The table lists the Grüneisen parameter, heat capacity at 300 K and density of 7 crystals of three elements. All values were calculated with PBEsol in VASP.

| crystal | Grüneisen parameter at 300 K | isobaric heat capacity at 300 K (J/(K·mol of atoms)) | density (g/cm³) |
|---|---|---|---|
| Li4SeS (P4/mmm) | 1.2 | 21.8 | 2.36 |
| MgScB4 (Pmmm) | 1.3 | 16.1 | 3.23 |
| CsLiSe (P4/nmm) | 1.3 | 24.3 | 4.32 |
| Ba3PbF8 (Pm-3m) | 2.0 | 24.2 | 5.72 |
| GaIn2N3 (I-4m2) | 0.8 | 19.2 | 6.74 |
| GaIn3N4 (Cm) | 0.8 | 19.3 | 6.78 |
| SnPb3Te4 (Pm-3m) | 2.4 | 25.8 | 7.91 |

Crystals with a larger Grüneisen parameter tend to have a higher heat capacity at 300 K. Compare MgScB4 with GaIn3N4. The Grüneisen parameter of MgScB4 is larger, at 1.3 against 0.8. But its heat capacity at 300 K is lower, at 16.1 J/(K·mol of atoms) against 19.3 J/(K·mol of atoms).